For 11 crystals that contain nitrogen we calculated the minimum direct gaps with PW91, using PySCF, and collected the results in the table below. Before these calculations, all structures had been relaxed with PBEsol. The column with the mean atomic mass was not calculated. It is simply worked out from the chemical formula.

```
crystal            mean atomic mass (u)  minimum direct gap (eV)
AlB3N4 (P-43m)                       14                      3.7
La2I2NCl (P-4m2)                     97                      1.3
GaAl3N4 (Pm)                         26                      3.7
GaN (wurtzite)                       42                      1.9
Si3N4 (P6_3/m)                       20                      4.5
Li2ZrN2 (P-3m1)                      27                      2.4
Sc2GaN3 (P-3m1)                      34                      2.0
Zn2NCl (P-4m2)                       45                      0.7
BN (wurtzite)                        12                      8.4
BN (zinc blende)                     12                      8.9
Al2GaInN4 (P-42m)                    37                      1.9
```

BN (zinc blende) has the largest minimum direct gap in the table, at 8.9 eV. The smallest minimum direct gap belongs to Zn2NCl, at 0.7 eV. The minimum direct gap and the mean atomic mass mostly move in opposite directions: a larger minimum direct gap usually comes with a lower mean atomic mass. La2I2NCl and Zn2NCl go against this tendency. La2I2NCl has the larger minimum direct gap of the two (1.3 eV against 0.7 eV), yet its mean atomic mass (97 u) is higher than that of Zn2NCl (45 u). If you separate the 3 crystals that contain boron from the others, their mean minimum direct gap is 7.0 eV, against 2.3 eV for the remainder.